Electron affinity and ionisation energy: results for single layers

For 11 single layers, electron affinity and ionisation energy were calculated with WC using GPAW 26.7.0. The results are listed below. The calculations used structures previously relaxed with PBEsol.

| crystal | electron affinity (eV) | ionisation energy (eV) |
|---|---|---|
| PbO | 2.0 | 4.7 |
| Ge2SeS | 3.5 | 4.5 |
| GeO | 3.5 | 5.6 |
| GeSe | 3.5 | 4.4 |
| GaIn2Se3 | 4.0 | 5.7 |
| ZrHfP2I2 | 4.3 | 5.5 |
| CrIBr2 | 4.5 | 5.9 |
| CrBr3 | 4.5 | 6.1 |
| TeI | 4.6 | 5.4 |
| GeSnSe4 | 5.5 | 5.7 |
| HfSn2SeS5 | 5.8 | 6.3 |

The highest ionisation energy in the table belongs to HfSn2SeS5 at 6.3 eV, the lowest to GeSe at 4.4 eV. Electron affinity and ionisation energy tend to rise together: where electron affinity is larger, ionisation energy is usually higher. TeI and GaIn2Se3 run against this tendency. TeI has the larger electron affinity, 4.6 eV against 4.0 eV, yet its ionisation energy is lower: 5.4 eV against 5.7 eV. The 4 entries that contain germanium have an average ionisation energy of 5.0 eV, compared with 5.7 eV for all other entries.